For 14 crystals that contain aluminium, the minimum direct gaps are given in the following table. The values were obtained from calculations with rev-vdW-DF2 in Quantum ESPRESSO 7.5. For the relaxation of the crystal structures, which was done before these calculations, PBEsol had been used. Unlike the other values, the mean atomic mass is not a calculated result. It is taken from the formula.

```
crystal     structure  minimum direct gap (eV)  mean atomic mass (u)
AlIn2As2P        Imm2                     0.45                    73
Al3Ga4As7          P1                     0.91                    63
GaAlAs2           R3m                     0.85                    62
AlGa2In2P5         Cm                     1.29                    55
Al4Ga2As5P       P3m1                     0.97                    54
AlInP2          P-4m2                     1.69                    51
Al3As2P          P3m1                     2.11                    44
InAlN2            R3m                     0.81                    42
YAlN2             R3m                     2.53                    36
Al4SeS3            Pm                     1.93                    35
GaAlN2            R3m                     2.66                    31
ScAlN2            R3m                     3.17                    25
AlBP2             R3m                     1.48                    25
AlBN2             R3m                     3.99                    16
```

Of all crystals in the table, AlBN2 has the largest minimum direct gap, 3.99 eV, while AlIn2As2P has the smallest minimum direct gap, 0.45 eV. When the crystals are compared in pairs, the one with the larger minimum direct gap usually has the lower mean atomic mass. An exception to this tendency is formed by AlGa2In2P5 and InAlN2. The minimum direct gap of AlGa2In2P5 is larger (1.29 eV against 0.81 eV), yet its mean atomic mass (55 u) is higher than that of InAlN2 (42 u).